Calculated formation energies for a set of crystals that contain titanium

Below are 12 crystals that contain titanium with their formation energies. The values were calculated with RPA@r2SCAN, using VASP. Structure relaxation was done earlier, with r2SCAN. The mean atomic masses are taken from the formulas and were not calculated.

| crystal | mean atomic mass (u) | formation energy (eV/atom) |
|---|---|---|
| TiSiO4 (I-4m2) | 23.3 | −2.9644 |
| TiGeO4 (I-4m2) | 30.7 | −2.4659 |
| ScTiN2 (R-3m) | 30.2 | −1.9149 |
| TiN (rock salt) | 30.9 | −1.7645 |
| MgTiN2 (P3m1) | 25.0 | −1.2699 |
| TiVB2 (Amm2) | 30.1 | −0.8375 |
| TiPd2Sn (Heusler) | 94.9 | −0.6839 |
| TiAl2Ni (P4/mmm) | 40.1 | −0.5194 |
| TiAlAu (half-Heusler) | 90.6 | −0.4232 |
| TiMoSi4 (P4/mmm) | 42.7 | −0.3568 |
| TiCo2 (cubic Laves) | 55.2 | −0.2120 |
| TiSn (NiAs type) | 83.3 | −0.1533 |

Of the crystals in the table, TiSn has the highest formation energy, −0.1533 eV/atom, and TiSiO4 the lowest formation energy, −2.9644 eV/atom. Crystals with a higher mean atomic mass mostly have a higher formation energy as well, though not without exceptions.

TiGeO4 and MgTiN2 go against this. The mean atomic mass of TiGeO4 is higher (30.7 u against 25.0 u), but its formation energy is lower (−2.4659 eV/atom against −1.2699 eV/atom). Close in mean atomic mass (30.7 u for TiGeO4, 30.1 u for TiVB2), the two differ clearly in formation energy: −2.4659 eV/atom and −0.8375 eV/atom.